# Crystals of two elements compared by density of states near the Fermi level and Fermi velocity

For this exercise we calculated the density of states near the Fermi level and Fermi velocity of 8 crystals of two elements with r2SCAN, using the unnamed code, and collected the results in the table. Before the calculations, all structures were relaxed with a different method, PBE. Unlike the other values, the mean atomic mass needs no calculation beyond the formula.

```
crystal             DOS within 0.2 eV of the Fermi level (states/eV per atom)  mean atomic mass (u)  mean Fermi velocity (×10⁵ m/s)
LaMg (CsCl type)                                                          1.0                 81.61                            3.60
Fe3Ge (Cu3Au type)                                                        0.4                 60.04                            5.18
NaTl (Fd-3m)                                                              0.3                113.69                            6.80
CuO (P4_2/mmc)                                                            0.6                 39.77                            2.95
NiAs (NiAs type)                                                          0.5                 66.81                            5.74
InSn (Cmme)                                                               0.5                116.76                           10.74
TiAs (NiAs type)                                                          0.8                 61.39                            2.78
CoRh (R-3m)                                                               1.0                 80.92                            4.17
```

Compare the Fermi velocity with the density of states near the Fermi level: where the first is higher, the second is usually lower. A counterexample is found in CoRh and CuO: 4.17 ×10⁵ m/s against 2.95 ×10⁵ m/s in Fermi velocity, so CoRh has the higher Fermi velocity, but 1.0 states/eV per atom against 0.6 states/eV per atom in density of states near the Fermi level, so its density of states near the Fermi level is higher.